# Computed density of states near the Fermi level, band gap, volume per atom and Fermi velocity of crystals that contain bismuth

The table contains 10 crystals that contain bismuth together with their density of states near the Fermi level, band gap, volume per atom and Fermi velocity, which were calculated with PBE+D3 in CP2K.

| crystal | structure | DOS within 0.2 eV of the Fermi level (states/eV per atom) | band gap (eV) | volume per atom (Å³) | mean Fermi velocity (×10⁵ m/s) |
|---|---|---|---|---|---|
| CuBiS2 | Amm2 | 0.2 | 0.0 | 20.12 | 4.4 |
| CuBi | NiAs type | 0.4 | 0.0 | 21.47 | 8.7 |
| Lu2BiP | R-3m | 0.3 | 0.0 | 24.62 | 5.8 |
| Lu2BiSb | R-3m | 0.2 | 0.0 | 28.80 | 7.4 |
| AlInBiP | P3m1 | 0.3 | 0.0 | 28.83 | 3.6 |
| CdHgBiF | P-6m2 | 0.2 | 0.0 | 29.55 | 6.0 |
| PbBi | WC type | 0.5 | 0.0 | 31.55 | 11.8 |
| PbBi | P4/mmm | 0.5 | 0.0 | 31.96 | 11.9 |
| PbBi | CsCl type | 0.6 | 0.0 | 31.97 | 11.8 |
| BiTe | zinc blende | 0.8 | 0.0 | 46.39 | 6.5 |

I found that a higher density of states near the Fermi level usually went together with a larger volume per atom. The trend was broken by CuBi and CdHgBiF: although the density of states near the Fermi level of CuBi (0.4 states/eV per atom) was higher than that of CdHgBiF (0.2 states/eV per atom), its volume per atom (21.47 Å³) was smaller than that of CdHgBiF (29.55 Å³).